# Computed values for films with (11-20) faces: net spin moment per atom and density of states near the Fermi level

The table below lists the calculated net spin moment per atom and density of states near the Fermi level of 12 films with (11-20) faces, obtained with r2SCAN in VASP 6.6.1. We used crystal structures relaxed earlier with PBEsol.

```json
[
  {"crystal": "CoRu(11-20)", "crystal structure": "R-3m", "film": "9.0 Å", "net moment per atom (μB)": 1.09, "DOS within 0.2 eV of the Fermi level (states/eV per atom)": 1.1},
  {"crystal": "MnCo(11-20)", "crystal structure": "WC type", "film": "4.9 Å", "net moment per atom (μB)": 2.66, "DOS within 0.2 eV of the Fermi level (states/eV per atom)": 0.9},
  {"crystal": "Cs2TiPCl(11-20)", "crystal structure": "P-6m2", "film": "8.5 Å", "net moment per atom (μB)": 0.40, "DOS within 0.2 eV of the Fermi level (states/eV per atom)": 0.2},
  {"crystal": "NiCu3(11-20)", "crystal structure": "R-3m", "film": "3.7 Å", "net moment per atom (μB)": 0.16, "DOS within 0.2 eV of the Fermi level (states/eV per atom)": 0.5},
  {"crystal": "FeNi(11-20)", "crystal structure": "WC type", "film": "7.4 Å", "net moment per atom (μB)": 1.81, "DOS within 0.2 eV of the Fermi level (states/eV per atom)": 0.8},
  {"crystal": "CoNi(11-20)", "crystal structure": "WC type", "film": "6.1 Å", "net moment per atom (μB)": 1.35, "DOS within 0.2 eV of the Fermi level (states/eV per atom)": 1.0},
  {"crystal": "NbCrAlC(11-20)", "crystal structure": "P-6m2", "film": "6.0 Å", "net moment per atom (μB)": 0.46, "DOS within 0.2 eV of the Fermi level (states/eV per atom)": 0.5},
  {"crystal": "MnSb(11-20)", "crystal structure": "NiAs type", "film": "4.0 Å", "net moment per atom (μB)": 1.69, "DOS within 0.2 eV of the Fermi level (states/eV per atom)": 0.5},
  {"crystal": "MnAlPt(11-20)", "crystal structure": "P6_3/mmc", "film": "6.4 Å", "net moment per atom (μB)": 1.38, "DOS within 0.2 eV of the Fermi level (states/eV per atom)": 0.5},
  {"crystal": "TiCrSb2(11-20)", "crystal structure": "P-3m1", "film": "4.0 Å", "net moment per atom (μB)": 1.00, "DOS within 0.2 eV of the Fermi level (states/eV per atom)": 0.7},
  {"crystal": "Cr2SbTe(11-20)", "crystal structure": "P-6m2", "film": "6.0 Å", "net moment per atom (μB)": 1.76, "DOS within 0.2 eV of the Fermi level (states/eV per atom)": 0.4},
  {"crystal": "NiPd(11-20)", "crystal structure": "WC type", "film": "5.3 Å", "net moment per atom (μB)": 0.60, "DOS within 0.2 eV of the Fermi level (states/eV per atom)": 1.0}
]
```

The largest net spin moment per atom in the table belongs to MnCo(11-20) (2.66 μB), and the smallest to NiCu3(11-20) (0.16 μB). We find no consistent pattern linking the density of states near the Fermi level to the net spin moment per atom in this table. The 3 crystals that contain manganese have a mean net spin moment per atom of 1.91 μB, compared with 0.96 μB for the rest.